The table below lists the band gaps of 7 crystals that contain molybdenum, calculated with PBEsol in CP2K 2026.2. All geometries come from an earlier relaxation with rVV10. Mean atomic mass in the table comes from the chemical formula, not from the calculations.

```
crystal     structure  band gap (eV)  mean atomic mass (u)
TiReMo2Te8       Pmm2           0.00                 120.6
PtMoSe4          P2/m           0.00                 101.2
W3MoSe2S6        P3m1           0.36                  83.1
WMoTe4          P-6m2           0.72                 131.7
WMoSe4          P-6m2           0.85                  99.3
WMoS4           P-6m2           0.88                  68.0
WMoO6              Pm           1.43                  47.0
```

Along the series WMoS4 0.88 eV, WMoSe4 0.85 eV, WMoTe4 0.72 eV, one element moves down its group and the band gap falls at each step. Where mean atomic mass is higher, band gap is usually smaller. Compare WMoTe4 with PtMoSe4. The mean atomic mass of WMoTe4 is higher (131.7 u against 101.2 u), yet its band gap (0.72 eV) is larger than that of PtMoSe4 (0.00 eV). With a mean atomic mass of 101.2 u for PtMoSe4 and 99.3 u for WMoSe4, the two are close in mean atomic mass. Their band gaps, 0.00 eV and 0.85 eV, are not.